The table lists the change in volume per atom and distance to the site's neighbours of 18 point defects in crystals that contain germanium. All values were calculated with r2SCAN in GPAW 26.7.0.

| crystal | crystal structure | defect | change in volume (%) | mean distance to neighbours (Å) |
|---|---|---|---|---|
| Ge3Sn | P-6m2 | 25% Bi | 2.92 | 2.8483 |
| Ru4Si3Ge | R3 | In-doped, cell of 32 atoms | 1.46 | 2.7977 |
| TiGe2 | Fddd | 8.33% Ta | 0.06 | 2.7957 |
| Ge | P6_3/mmc | 12.5% Li | 4.10 | 2.7678 |
| Mo3Ge | Pm-3n | 25% Al | 0.18 | 2.7642 |
| SiGe3 | P-6m2 | 25% Sb | 5.27 | 2.6950 |
| Si3Ge5 | P3m1 | 16.7% Sb | 5.09 | 2.6802 |
| Pt2SiGe | Pmn2_1 | 25% Ga | -0.68 | 2.6799 |
| Ca2Ge2Sn | P4/mbm | 25% Sb | 5.69 | 2.6595 |
| SiGe5 | P-3m1 | 10% In | 3.37 | 2.6312 |
| Si4GeSn3 | P3m1 | 16.7% In | -0.11 | 2.6050 |
| Si4Ge5Sn3 | P3m1 | 16.7% Al | -1.70 | 2.5082 |
| Si6GeC | R3 | Sb-doped, cell of 32 atoms | 2.01 | 2.4400 |
| CsGeI3 | R3m | 16.7% S | -10.08 | 2.3347 |
| Si11Ge | P-4m2 | 9.09% B | -6.93 | 2.1273 |
| Si4Ge2SnC3 | P3m1 | 25% Ga | 2.81 | 2.0766 |
| Si4GeC3 | Amm2 | 8.33% B | 1.24 | 2.0078 |
| ZnGeH6 | R-3 | Sb-doped, cell of 32 atoms | 9.43 | 1.8613 |

The distance to the site's neighbours ranged from 1.8613 Å for Sb-doped ZnGeH6 to 2.8483 Å for Ge3Sn with 25% Bi. The table showed no evident trend linking the distance to the site's neighbours to the change in volume per atom. Of the crystals in the table, 3 contain carbon. Their mean distance to the site's neighbours was 2.1748 Å, against 2.5837 Å for the others.